Calculations with SevenNet-l3i5, carried out in SevenNet 0.13.0, gave the Poisson's ratio and lattice parameter b of 11 crystals of space group P2/m that contain nitrogen shown in the table.

```
crystal     Poisson's ratio  b (Å)
YSc2N3               0.2257  3.301
YSc4GaN6             0.2492  3.217
Y3Sc2AlN6            0.2522  3.299
YSc2AlN4             0.2812  3.215
YAl2InN4             0.3032  3.163
Sc2AlInN4            0.3047  3.188
Sc2AlGa3N6           0.3072  3.073
HfV2MoN4             0.3259  2.913
YScAl2N4             0.3450  3.135
HfTiTa2N4            0.3640  3.099
HfTiCr2N4            0.3647  3.078
```

Of the crystals in the table, YSc2N3 had the largest lattice parameter b (3.301 Å) and HfV2MoN4 the smallest lattice parameter b (2.913 Å). A tendency was seen for the lattice parameter b to be smaller in crystals with a higher Poisson's ratio. Compared with Sc2AlGa3N6, YScAl2N4 had a higher Poisson's ratio (0.3450 against 0.3072) but a larger lattice parameter b (3.135 Å against 3.073 Å), contrary to the trend. HfTiTa2N4 and HfV2MoN4 also ran counter to the tendency, in that HfTiTa2N4 had a higher Poisson's ratio than HfV2MoN4 (0.3640 and 0.3259, respectively) but a lattice parameter b that was larger (3.099 Å compared with 2.913 Å). A mean lattice parameter b of 3.030 Å was found for the 3 crystals that contain hafnium, against 3.199 Å for the others.